**Data for films with (10-10) faces: surface energy and minimum direct gap**

The table below lists the surface energy and minimum direct gap of 10 films with (10-10) faces, as I calculated them with PBE in VASP.

| crystal | crystal structure | film | surface energy (J/m²) | minimum direct gap (eV) |
|---|---|---|---|---|
| KAlMo2O8(10-10) | P-3m1 | 4.9 Å | 1.924 | 0.7 |
| MgO(10-10) | wurtzite | 8.6 Å | 1.291 | 2.9 |
| Ce2ZrO6(10-10) | P-3m1 | 6.6 Å | 1.080 | 1.9 |
| Ga5InAs3P3(10-10) | P31m | 18.1 Å | 0.474 | 0.9 |
| ScInS3(10-10) | P6_3/mmc | 10.8 Å | 0.409 | 1.0 |
| HgSe(10-10) | P3_221 | 4.9 Å | 0.321 | 0.9 |
| MgCd2Se3(10-10) | P6_3mc | 11.3 Å | 0.287 | 1.4 |
| AgHF2(10-10) | R-3m | 8.9 Å | 0.254 | 0.9 |
| ZnTe(10-10) | wurtzite | 11.3 Å | 0.211 | 1.6 |
| CdPbSeS(10-10) | P6_3mc | 10.7 Å | 0.134 | 1.5 |

- No crystal here has a surface energy above that of KAlMo2O8(10-10) (1.924 J/m²) or below that of CdPbSeS(10-10) (0.134 J/m²).
- The surface energy and the minimum direct gap do not appear to be related in any clear way here.
- Separating out the 3 crystals that contain oxygen gives a mean surface energy of 1.432 J/m² for them and 0.299 J/m² for the rest.